We calculated the volume per atom and formation energy of 16 crystals of space group I4/m with SevenNet-0, using SevenNet, and collect the results in the table below. Unlike the other columns, the mean atomic mass does not result from the calculations and is obtained from the formula alone.

```
crystal	volume per atom (Å³)	formation energy (eV/atom)	mean atomic mass (u)
Ni4Mo	11.713	-0.14	66.1
Na4RuO4	14.068	-1.26	28.6
Na4PtO4	14.392	-1.19	39.0
Sr2TiSnO6	12.980	-2.72	43.8
HfTiPb2O6	13.324	-2.46	73.7
Sr2HfSnO6	13.841	-2.85	56.8
Sr2TaSbO6	14.746	-2.54	57.4
Sr2TiRuO6	12.365	-2.50	42.0
Sr2HfNbO6	13.746	-3.07	54.3
Ca2TaSbO6	14.014	-2.48	47.9
TiAu4	17.489	-0.29	167.1
Sr2HfPbO6	14.593	-2.57	65.7
TiRuPb2O6	12.540	-1.65	65.9
Sr2SnPbO6	14.589	-1.98	59.7
RuGePb2O6	12.260	-1.15	68.4
HfCd2SnO6	12.900	-1.93	61.8
```

With a volume per atom of 17.489 Å³, TiAu4 stands at the upper end of the range, while Ni4Mo, at 11.713 Å³, marks the lower end. No systematic correlation between the volume per atom and the formation energy is apparent in these data. The volume per atom of Sr2TiRuO6 (12.365 Å³) is close to that of RuGePb2O6 (12.260 Å³), while the formation energy of Sr2TiRuO6 (-2.50 eV/atom) departs clearly from that of RuGePb2O6 (-1.15 eV/atom). Not every crystal treated here is necessarily one that can be made, since calculations of this kind do not show this, and some exist only on paper.